### Calculated mean nearest-neighbour distance and surface energy of films with (110) faces

Calculations with EAM, performed in LAMMPS, provide the mean nearest-neighbour distance and surface energy of the 9 films with (110) faces shown below.

```
crystal        crystal structure   film  mean nearest-neighbour distance (Å)  surface energy (J/m²)
Fe3Co2Ni(110)             P4/mmm  6.0 Å                                2.430                   1.70
TaNi2(110)                I4/mmm  6.7 Å                                2.431                   1.92
NiCu2(110)                  C2/m  4.9 Å                                2.466                   2.60
FeCo2Pt(110)                Pmmm  6.3 Å                                2.495                   2.25
Ni2PdPt(110)                Pmmm  4.3 Å                                2.530                   2.00
FePt(110)                 P4/mmm  7.6 Å                                2.577                   2.68
AlCu(110)                 P4/mmm  4.0 Å                                2.581                   1.32
PdPt2(110)                I4/mmm  9.8 Å                                2.695                   2.09
ZrAg5(110)                P4/mmm  4.1 Å                                2.837                   1.17
```

- At 2.68 J/m², FePt(110) has the highest surface energy in the table, and ZrAg5(110), at 1.17 J/m², has the lowest.
- Knowing the surface energy of a crystal in this table gives little indication of its mean nearest-neighbour distance.
- Averaged over the 4 crystals that contain platinum, the surface energy is 2.25 J/m². The remaining crystals give a mean of 1.74 J/m².